The table collects the calculated densities of states near the Fermi level of 7 crystals that contain niobium, obtained with optB86b-vdW as implemented in VASP 6.6.1. Prior to these calculations, the structures were relaxed with r2SCAN. The mean atomic mass is not a result of the calculations but follows directly from the chemical formula.

| crystal | structure | DOS within 0.2 eV of the Fermi level (states/eV per atom) | mean atomic mass (u) |
|---|---|---|---|
| NbO2 | rutile | 0.49 | 41.63 |
| TiNbN2 | I4_1/amd | 0.46 | 42.20 |
| ZrTiNb2N4 | R3m | 0.41 | 47.62 |
| Zr2NbCN2 | I4mm | 0.32 | 52.56 |
| Ti3Nb3Si4 | Amm2 | 0.40 | 53.47 |
| TaNbC | P3m1 | 0.29 | 95.29 |
| TaNbAs2 | R-3m | 0.88 | 105.92 |

Within this set, the mean atomic mass cannot be inferred from the density of states near the Fermi level, as no clear trend connects the two. The density of states near the Fermi level is highest for TaNbAs2 (0.88 states/eV per atom) and lowest for TaNbC (0.29 states/eV per atom).